Using VASP with PBEsol, maximum atomic spin moment, density of states near the Fermi level, distance to the site's neighbours and change in volume per atom were computed for 15 point defects in crystals that contain cobalt, and these values make up the table below.

```
crystal   crystal structure                                              defect  max. spin moment of an atom (μB)  DOS within 0.4 eV of the Fermi level (states/eV per atom)  mean distance to neighbours (Å)  change in volume (%)
Al2Co             CdI2 type                                            12.5% Ga                             0.523                                                      0.643                           2.4487                 -0.01
CoNi3B2                Fmm2                                            8.33% Cu                             0.368                                                      0.764                           2.4542                  0.46
AlFeCo2              P4/mmm                                              25% Mo                             2.654                                                      0.716                           2.4788                  2.53
FeCoNi                 P3m1                                              25% Zn                             2.354                                                      1.177                           2.4918                  1.85
Co                      hcp  4.17% Ag, −1.2% biaxial strain in the (0001) plane                             1.575                                                      0.992                           2.5046                  1.47
Fe4CoNi3               Cmmm                                            16.7% Pt                             2.561                                                      1.030                           2.5471                  3.39
Co7Ir3                 P3m1                                            4.76% Ni                             1.663                                                      1.135                           2.5536                  0.10
Co2NiPt                P3m1                                              25% Fe                             2.683                                                      0.975                           2.5809                 -2.74
TiCo2Sn             Heusler                                            12.5% Ni                             1.052                                                      0.633                           2.6000                  0.14
FeCoNiPt               Pmmm                                            12.5% Pd                             2.878                                                      0.840                           2.6181                  1.27
AlCoCu                 P3m1                                            11.1% Pt                             0.994                                                      0.838                           2.6231                  1.21
CoCuPt                 P3m1                                            11.1% Ru                             1.763                                                      1.016                           2.6236                  0.87
AlCoCu2                P4mm                          Mn-doped, cell of 32 atoms                             3.131                                                      0.569                           2.6312                  0.48
CoNiPd                 P3m1                                              25% Ag                             1.831                                                      1.187                           2.6336                  4.21
BaCoO3             P6_3/mmc                                              25% Sr                             0.778                                                      0.446                           2.8412                 -2.08
```

Plotted against each other, maximum atomic spin moment and distance to the site's neighbours would show no clear trend in this table. Reading down the column, BaCoO3 with 25% Sr has the largest distance to the site's neighbours, 2.8412 Å, and Al2Co with 12.5% Ga the smallest, 2.4487 Å.